**Mean nearest-neighbour distance, lattice parameter b and lattice parameter c for a set of crystals of space group Pnnm**

Given: the mean nearest-neighbour distance, lattice parameter b and lattice parameter c of 7 crystals of space group Pnnm, as calculated with vdW-DF-C09 in SIESTA 5.4.2.

| crystal | mean nearest-neighbour distance (Å) | b (Å) | c (Å) |
|---|---|---|---|
| MgCl2 | 2.4985 | 6.08 | 3.712 |
| NiSb2 | 2.5318 | 6.32 | 3.843 |
| CoSb2 | 2.5307 | 6.37 | 3.358 |
| CaCl2 | 2.7206 | 6.45 | 4.116 |
| FeSb2 | 2.5421 | 6.48 | 3.150 |
| RuSb2 | 2.6405 | 6.73 | 3.207 |
| CrSb2 | 2.6760 | 6.82 | 3.182 |

Crystals with a larger lattice parameter b mostly have a larger mean nearest-neighbour distance. An exception: RuSb2 has a larger lattice parameter b than CaCl2 (6.73 Å against 6.45 Å), and still its mean nearest-neighbour distance of 2.6405 Å is smaller than that of CaCl2, 2.7206 Å. CaCl2 has the largest mean nearest-neighbour distance in the table, 2.7206 Å. MgCl2 has the smallest mean nearest-neighbour distance, 2.4985 Å.